The following table gives 7 crystals of two elements together with their formation energy, mean nearest-neighbour distance, Young's modulus and minimum optical phonon frequency, as obtained from MACE-MPA-0+D3(BJ) calculations run in MACE.

\begin{tabular}{lrrrr}
\hline
crystal & formation energy (eV/atom) & mean nearest-neighbour distance (Å) & Young's modulus (GPa) & min. optical phonon at Γ (cm⁻¹) \\
\hline
Bi3Sb5 (R3m) & -0.0020 & 2.955 & 30 & 29.06 \\
InSe (P-6m2) & -0.5046 & 2.660 & 36 & 17.01 \\
HfSe2 (CdI2 type) & -1.3784 & 2.667 & 60 & 121.57 \\
InS (P6\_3/mmc) & -0.6177 & 2.532 & 59 & 27.04 \\
SiO2 (rutile) & -2.9004 & 1.774 & 511 & 229.01 \\
B2S3 (P3\_121) & -0.3634 & 1.806 & 48 & 51.20 \\
InTe (P6\_3/mmc) & -0.2685 & 2.814 & 30 & 16.55 \\
\hline
\end{tabular}

Crystals with a higher formation energy tend to have a lower Young's modulus, although the trend is not strict. One exception is worth pointing out: B2S3 has a higher formation energy than InSe (-0.3634 eV/atom against -0.5046 eV/atom), but its Young's modulus is higher, 48 GPa compared with 36 GPa.